Crystals of space group I4_1md: elastic constant C11 and shear modulus

The table below lists the calculated elastic constant C11 and shear modulus of 11 crystals of space group I4_1md. All values were obtained with MACE-MPA-0 in MACE.

```
crystal  C11 (GPa)  shear modulus (GPa)
Ba2O3        90.36                 16.8
TiS         278.13                 80.2
HfVO4       388.51                 88.6
VS          286.76                 89.4
TiMoN       483.53                 92.9
NbAs        323.74                 96.1
NbP         364.97                109.0
TaS         480.06                117.0
NbN         646.17                161.7
MnMoB2      421.28                168.6
W2Si3Ge     557.90                179.3
```

- Of all the entries, W2Si3Ge shows the highest shear modulus and Ba2O3 the lowest: 179.3 GPa against 16.8 GPa.
- There is a general tendency for the elastic constant C11 to be higher where the shear modulus is higher.
- One departure from the rule concerns NbAs and HfVO4. Although NbAs has the higher shear modulus (96.1 GPa, compared with 88.6 GPa), its elastic constant C11 of 323.74 GPa is lower than the 388.51 GPa of HfVO4.
- Replacing one element by its heavier neighbours in the same group lowers the shear modulus each time: NbN 161.7 GPa, NbP 109.0 GPa, NbAs 96.1 GPa.